Using VASP at the r2SCAN+rVV10 level, we obtain the mean nearest-neighbour distance, Debye temperature, Poisson's ratio and bulk modulus for 12 elemental crystals. The table below summarizes them.

| crystal | structure | mean nearest-neighbour distance (Å) | elastic Debye temperature (K) | Poisson's ratio | bulk modulus (GPa) |
|---|---|---|---|---|---|
| C | diamond | 1.54 | 2273.7 | 0.0690 | 454.7 |
| Ge | diamond | 2.45 | 373.5 | 0.2072 | 75.4 |
| Si | diamond | 2.35 | 659.9 | 0.2164 | 98.6 |
| Si | P6_3/mmc | 2.35 | 655.2 | 0.2206 | 99.0 |
| Ir | fcc | 2.72 | 446.9 | 0.2426 | 388.3 |
| Rh | fcc | 2.68 | 510.7 | 0.2565 | 291.3 |
| Sn | diamond | 2.83 | 213.1 | 0.2685 | 45.6 |
| Ni | fcc | 2.45 | 520.5 | 0.2913 | 225.9 |
| Mo | bcc | 2.73 | 477.0 | 0.2954 | 277.1 |
| Ta | bcc | 2.86 | 259.9 | 0.3487 | 205.5 |
| Pb | diamond | 2.98 | 104.1 | 0.3633 | 32.0 |
| Te | Pmma | 3.08 | 116.2 | 0.4120 | 42.2 |

Crystals with a higher bulk modulus mostly have a higher Debye temperature as well. Compare Ir with Si (diamond). The bulk modulus of Ir is higher (388.3 GPa against 98.6 GPa), while its Debye temperature is lower (446.9 K against 659.9 K).

Mo and Si (P6_3/mmc) form a further exception. Mo has the higher bulk modulus (277.1 GPa against 99.0 GPa), but its Debye temperature of 477.0 K is lower than the 655.2 K of Si (P6_3/mmc). The bulk modulus spans a range from 32.0 GPa for Pb to 454.7 GPa for C.